Below are 6 crystals of the Cu3Au type with their density of states near the Fermi level, lattice parameter a and density. The values come from calculations with OFR2, run in VASP.

```
crystal  DOS within 0.2 eV of the Fermi level (states/eV per atom)   a (Å)  density (g/cm³)
Ni3Sn                                                         0.68  3.6779              9.8
TiAl3                                                         0.58  3.9433              3.5
Ni3Si                                                         0.56  3.4595              8.2
Pt3Ru                                                         1.49  3.8864             19.4
Pd3Ru                                                         1.52  3.8511             12.2
Ni3Ru                                                         1.75  3.5486             10.3
```

- Crystals with a higher density of states near the Fermi level mostly have a higher density.
- Ni3Ru is an exception. Its density of states near the Fermi level is higher than that of Pt3Ru (1.75 states/eV per atom against 1.49 states/eV per atom). But its density is lower: 10.3 g/cm³ against 19.4 g/cm³.
- The largest value of the density of states near the Fermi level is 1.75 states/eV per atom, for Ni3Ru. The smallest is 0.56 states/eV per atom, for Ni3Si.